### Computed net spin moment per atom and volume per atom for crystals that contain nickel

Below are 7 crystals that contain nickel with their net spin moment per atom and volume per atom. All values were calculated with PBE+U in VASP 6.6.1.

| crystal | net moment per atom (μB) | volume per atom (Å³) |
|---|---|---|
| Gd3Ni4Si2P2 (Immm) | 1.97 | 16.43 |
| RbNiAgF5 (Imma) | 0.12 | 16.62 |
| Ca2NbNiO6 (P2_1/m) | 0.10 | 11.95 |
| Gd2NiP2 (P6_3/mmc) | 2.84 | 19.83 |
| CaNi3Pt4O12 (Im-3) | 0.30 | 11.02 |
| VMn5Ni2O12 (C2/m) | 1.20 | 10.29 |
| Rb2HfNi3F12 (R-3m) | 0.11 | 16.67 |

The net spin moment per atom is largest for Gd2NiP2, at 2.84 μB, and smallest for Ca2NbNiO6, at 0.10 μB. The net spin moment per atom and the volume per atom seem to vary quite independently of each other in these crystals.